Below are the minimum direct gap, density and volume per atom of 16 crystals of four elements. They come from PBEsol+U calculations in VASP. Unlike the other columns, the mean atomic mass needs no calculation. The formula gives it.

| crystal | structure | minimum direct gap (eV) | mean atomic mass (u) | density (g/cm³) | volume per atom (Å³) |
|---|---|---|---|---|---|
| SrCaMg4Sb4 | P2/m | 0.8 | 71 | 4.105 | 28.80 |
| Cd2HgSeS2 | Imm2 | 0.2 | 95 | 6.013 | 26.16 |
| ZnCd3Se2S2 | P3m1 | 0.8 | 78 | 5.215 | 24.86 |
| Zn4CdSe4S | Imm2 | 1.4 | 72 | 5.407 | 22.17 |
| MgTiSb2S6 | R3 | 0.8 | 51 | 3.913 | 21.56 |
| AlGaCu2Se4 | I-4 | 0.9 | 67 | 5.224 | 21.45 |
| Be4CdSe4S | Imm2 | 2.2 | 50 | 4.507 | 18.29 |
| Ba2HfTiO6 | Fm-3m | 2.7 | 60 | 7.282 | 13.61 |
| Ba2TiSnO6 | Amm2 | 2.3 | 54 | 6.585 | 13.55 |
| HfTiPb2O6 | I4mm | 2.6 | 74 | 9.300 | 13.16 |
| Sr2TiSnO6 | P4/mmm | 2.9 | 44 | 5.667 | 12.83 |
| MgZnCdO3 | Cm | 1.1 | 42 | 5.456 | 12.69 |
| MgZnIr4O8 | F-43m | 0.8 | 70 | 10.284 | 11.38 |
| MgZnRh4O8 | F-43m | 0.9 | 45 | 6.877 | 10.85 |
| Zn2SiSnO6 | R3 | 3.0 | 37 | 6.388 | 9.71 |
| HfTiSi2O8 | Immm | 1.6 | 34 | 5.854 | 9.70 |

For volume per atom, SrCaMg4Sb4 stands at the top with 28.80 Å³. HfTiSi2O8 stands at the bottom with 9.70 Å³. The mean atomic mass largely follows the volume per atom. Crystals with a larger volume per atom mostly show a higher mean atomic mass.

An exception is MgTiSb2S6. Its volume per atom of 21.56 Å³ is larger than the 13.16 Å³ of HfTiPb2O6. Its mean atomic mass of 51 u is lower than the 74 u of HfTiPb2O6. Be4CdSe4S and MgZnIr4O8 form another counterexample. The volume per atom of Be4CdSe4S is larger (18.29 Å³ against 11.38 Å³), while its mean atomic mass is lower (50 u against 70 u). On average, the volume per atom is 11.94 Å³ for the 9 crystals that contain oxygen. For the rest, it is 23.33 Å³.

The results do not establish that all these crystals can be prepared. A number of them are known only in theory.